## Point defects in crystals that contain chromium: calculated density of states near the Fermi level and maximum atomic spin moment

The density of states near the Fermi level and maximum atomic spin moment shown in the table for 6 point defects in crystals that contain chromium are not measured but computed, using AM05 as implemented in SIESTA. It should be kept in mind that the geometries come from a prior relaxation with PBEsol.

| crystal | crystal structure | defect | DOS within 0.4 eV of the Fermi level (states/eV per atom) | max. spin moment of an atom (μB) |
|---|---|---|---|---|
| Cr3Se4 | P-1 | Se vacancy (4-fold site), cell of 27 atoms | 0.5 | 3.4 |
| Mg6ZnCrO8 | P4/mmm | Li interstitial, cell of 33 atoms | 0.1 | 3.4 |
| TaCr3Ag2S8 | R-3m | Ag-on-S antisite (next to 1 Ag, 2 Cr and 1 Ta), cell of 28 atoms | 0.3 | 2.8 |
| CrAl2FeCo4 | R-3m | 25% Cd | 0.8 | 2.7 |
| CrSb2 | I4/mcm | Sb-on-Cr antisite, cell of 24 atoms | 0.7 | 2.4 |
| Cr3Pt | Pm-3n | Cr-on-Pt antisite, cell of 32 atoms | 1.3 | 0.0 |

The table suggests that the maximum atomic spin moment runs against the density of states near the Fermi level, so that a higher density of states near the Fermi level generally goes along with a smaller maximum atomic spin moment. A counterexample is provided by the Se vacancy in Cr3Se4, whose density of states near the Fermi level of 0.5 states/eV per atom is higher than the 0.3 states/eV per atom of the Ag-on-S antisite in TaCr3Ag2S8, while its maximum atomic spin moment (3.4 μB) is nevertheless larger than the 2.8 μB of the Ag-on-S antisite in TaCr3Ag2S8. The Cr-on-Pt antisite in Cr3Pt stands out with a density of states near the Fermi level of 1.3 states/eV per atom, the highest in the table, while the density of states near the Fermi level of the Li interstitial in Mg6ZnCrO8, at 0.1 states/eV per atom, is the lowest.